### Overview of minimum direct gap and effective hole mass in crystals of three elements

The table lists the minimum direct gap and effective hole mass of 18 crystals of three elements, calculated with revPBE in SIESTA. The crystal structures were relaxed beforehand with a different method, PBEsol.

| crystal | minimum direct gap (eV) | hole mass (mₑ) |
|---|---|---|
| ZrHf3S8 (Pmm2) | 0.810 | 0.4 |
| VGaC2 (P6_3mc) | 0.826 | 0.5 |
| ZrSiC2 (P6_3mc) | 0.915 | 0.7 |
| Si2As2O (Cmc2_1) | 1.343 | 0.6 |
| Si2P2O (Cmc2_1) | 1.606 | 0.7 |
| Ga6AsP5 (P-4m2) | 1.635 | 0.2 |
| AlGa2P3 (Cmc2_1) | 1.785 | 0.3 |
| AlInP2 (R3m) | 1.843 | 0.3 |
| ZnGeN2 (Pna2_1) | 1.988 | 0.5 |
| Zr3Si3N8 (R3) | 2.485 | 1.5 |
| Mg4CdS5 (R3m) | 2.647 | 0.6 |
| Al3BiO6 (R3) | 2.807 | 1.7 |
| Zr3TiO8 (Pmm2) | 2.858 | 1.6 |
| MgTa2O6 (P4_2/mnm) | 2.945 | 1.9 |
| Al5GaN6 (P3m1) | 3.654 | 0.8 |
| RbCaI3 (Pnma) | 3.658 | 0.8 |
| NaCaI3 (Pnma) | 3.678 | 1.1 |
| CsCaI3 (Pnma) | 3.739 | 0.9 |

Of all entries, CsCaI3 has the largest minimum direct gap, 3.739 eV, and ZrHf3S8 the smallest, 0.810 eV. As a tendency, the minimum direct gap grows with the effective hole mass across these crystals. The tendency does not hold for ZrSiC2 and AlInP2. With 0.7 mₑ against 0.3 mₑ, ZrSiC2 leads in effective hole mass, while its minimum direct gap of 0.915 eV is smaller than the 1.843 eV of AlInP2. A mean minimum direct gap of 3.692 eV holds for the 3 crystals that contain calcium, and a mean of 2.010 eV for all others.